The table lists the maximum zone-centre phonon frequency without LO shift, effective electron mass and minimum optical phonon frequency of 11 crystals that contain nitrogen, calculated at the PBE level with VASP.

| crystal | structure | max. phonon at Γ, no LO shift (cm⁻¹) | electron mass (mₑ) | min. optical phonon at Γ (cm⁻¹) |
|---|---|---|---|---|
| InB3N4 | P-43m | 978 | 0.885 | 269 |
| YScN2 | P3m1 | 527 | 0.725 | 220 |
| SrCN2 | R-3m | 2022 | 0.593 | 189 |
| Sc2GaN3 | P-3m1 | 632 | 0.405 | 109 |
| Al3PN2 | Cmc2_1 | 649 | 0.388 | 170 |
| Al2InN3 | P-3m1 | 683 | 0.355 | 148 |
| TaAgN2 | R-3m | 714 | 0.347 | 50 |
| YSc2AlN4 | Cm | 629 | 0.277 | 167 |
| YGaN2 | Pmc2_1 | 634 | 0.244 | 87 |
| Al3Ga2InN6 | P3m1 | 797 | 0.224 | 68 |
| LuScIn2N4 | Cm | 559 | 0.139 | 99 |

The effective electron mass generally follows the minimum optical phonon frequency, being larger in crystals whose minimum optical phonon frequency is higher. A counterexample is given by LuScIn2N4 and TaAgN2. With a minimum optical phonon frequency of 99 cm⁻¹, LuScIn2N4 exceeds TaAgN2 (50 cm⁻¹) in this respect, but its effective electron mass, 0.139 mₑ, is smaller than the 0.347 mₑ found for TaAgN2. Another deviation is found for YSc2AlN4 relative to Sc2GaN3. Despite a higher minimum optical phonon frequency (167 cm⁻¹ versus 109 cm⁻¹), YSc2AlN4 has an effective electron mass of 0.277 mₑ, which is smaller than the 0.405 mₑ obtained for Sc2GaN3. Among the crystals considered, InB3N4 has the largest effective electron mass (0.885 mₑ), while LuScIn2N4 has the smallest (0.139 mₑ). Calculations of this sort leave open whether all the crystals can be produced, as some of them have not been realised beyond theory.